# Computed density of states near the Fermi level and longitudinal speed of sound of crystals that contain strontium

For 8 crystals that contain strontium I computed density of states near the Fermi level and longitudinal speed of sound at the PBEsol level in the unnamed code. The table gives the values.

```json
[
  {"crystal": "Ba2SrPt3Sb3 (R32)", "DOS within 0.2 eV of the Fermi level (states/eV per atom)": 0.57, "longitudinal speed of sound (km/s)": 3.34},
  {"crystal": "SrNbO3 (cubic perovskite)", "DOS within 0.2 eV of the Fermi level (states/eV per atom)": 0.23, "longitudinal speed of sound (km/s)": 7.23},
  {"crystal": "Sr2TiNbO6 (P4/mmm)", "DOS within 0.2 eV of the Fermi level (states/eV per atom)": 0.19, "longitudinal speed of sound (km/s)": 7.68},
  {"crystal": "SrPd5 (P6/mmm)", "DOS within 0.2 eV of the Fermi level (states/eV per atom)": 0.90, "longitudinal speed of sound (km/s)": 4.66},
  {"crystal": "SrCd (CsCl type)", "DOS within 0.2 eV of the Fermi level (states/eV per atom)": 0.70, "longitudinal speed of sound (km/s)": 3.14},
  {"crystal": "SrFeO2 (P4/mmm)", "DOS within 0.2 eV of the Fermi level (states/eV per atom)": 0.46, "longitudinal speed of sound (km/s)": 6.21},
  {"crystal": "SrCdGe (P-6m2)", "DOS within 0.2 eV of the Fermi level (states/eV per atom)": 0.46, "longitudinal speed of sound (km/s)": 3.76},
  {"crystal": "KSrNb2O6 (P4/mmm)", "DOS within 0.2 eV of the Fermi level (states/eV per atom)": 0.17, "longitudinal speed of sound (km/s)": 7.94}
]
```

Of all the crystals, KSrNb2O6 has the highest longitudinal speed of sound, at 7.94 km/s, and SrCd has the lowest, at 3.14 km/s. In most cases a higher density of states near the Fermi level goes along with a lower longitudinal speed of sound. This does not hold for SrPd5 and Ba2SrPt3Sb3. Although SrPd5 has the higher density of states near the Fermi level (0.90 states/eV per atom against 0.57 states/eV per atom), its longitudinal speed of sound of 4.66 km/s is higher than that of Ba2SrPt3Sb3, 3.34 km/s. The 4 crystals that contain oxygen have a mean longitudinal speed of sound of 7.27 km/s. The others have a mean of 3.73 km/s.

I note that calculations like these cannot tell which of the crystals can be made. Some of them exist only on paper.